The surface energy and minimum direct gap shown here for 14 films that contain antimony come from PBEsol calculations run in the unnamed code.

\begin{tabular}{lrrrr}
\hline
crystal & crystal structure & film & surface energy (J/m²) & minimum direct gap (eV) \\
\hline
GaIn4Sb3As2(010) & Cm & 6.7 Å & 0.48 & 0.456 \\
Al4SbAsP2(11-20) & R3m & 10.0 Å & 0.73 & 0.723 \\
AlInSbP(11-20) & R3m & 10.5 Å & 0.38 & 0.736 \\
SrZn2Sb2(11-20) & P-3m1 & 9.0 Å & 0.50 & 0.816 \\
Al4Sb3As(11-20) & R3m & 10.7 Å & 0.62 & 0.870 \\
GaSb(11-20) & wurtzite & 6.5 Å & 0.51 & 0.895 \\
Ga2BSbAs2(11-20) & P3m1 & 7.8 Å & 0.72 & 0.970 \\
GaIn4Sb5(11-20) & R3m & 4.6 Å & 0.38 & 1.302 \\
AlGaIn3Sb5(11-20) & R3m & 4.5 Å & 0.40 & 1.325 \\
InSb(001) & Pa-3 & 4.0 Å & 0.31 & 1.402 \\
BSbO4(110) & I4\_1/amd & 6.7 Å & 1.21 & 1.468 \\
K2HfSb2S6(10-10) & P-3 & 17.6 Å & 0.42 & 1.572 \\
Ga3Sb2As(110) & Cmc2\_1 & 4.1 Å & 0.45 & 1.668 \\
Li3SbO4(100) & I4/mmm & 8.3 Å & 0.62 & 2.278 \\
\hline
\end{tabular}

For this set, the minimum direct gap and the surface energy look largely unrelated. BSbO4(110) comes out on top for surface energy with 1.21 J/m², while InSb(001) sits at the bottom with 0.31 J/m².